# Crystals that contain silver, calculated density and volume per atom

The table below lists the density and volume per atom of 9 crystals that contain silver, as calculated with r2SCAN+D4 in VASP. Unlike the other columns, the mean atomic mass was not calculated but derived from the formula.

| crystal | structure | mean atomic mass (u) | density (g/cm³) | volume per atom (Å³) |
|---|---|---|---|---|
| CsAl2AgO4 | P-6m2 | 44.8 | 5.7 | 12.99 |
| AgInTe2 | P4/mmm | 119.5 | 7.4 | 26.85 |
| Ag3AsO3 | R3c | 63.8 | 7.6 | 13.94 |
| InAgO2 | R-3m | 63.7 | 7.2 | 14.68 |
| AgTe2Se | I4/mmm | 110.5 | 7.2 | 25.49 |
| LiAg | R-3m | 57.4 | 6.0 | 15.93 |
| Ag3PO3 | R3c | 57.5 | 7.1 | 13.36 |
| Ag6AsPO6 | R3 | 60.7 | 7.4 | 13.65 |
| MgAg2 | Cmcm | 80.0 | 7.6 | 17.42 |

For most entries, a larger volume per atom is accompanied by a higher mean atomic mass. An exception is found in LiAg and Ag3AsO3: LiAg has the larger volume per atom of the two (15.93 Å³ against 13.94 Å³), yet its mean atomic mass is lower than that of Ag3AsO3 (57.4 u against 63.8 u). Taken together, the 5 crystals that contain oxygen give a mean volume per atom of 13.72 Å³, the remaining ones a mean of 21.42 Å³.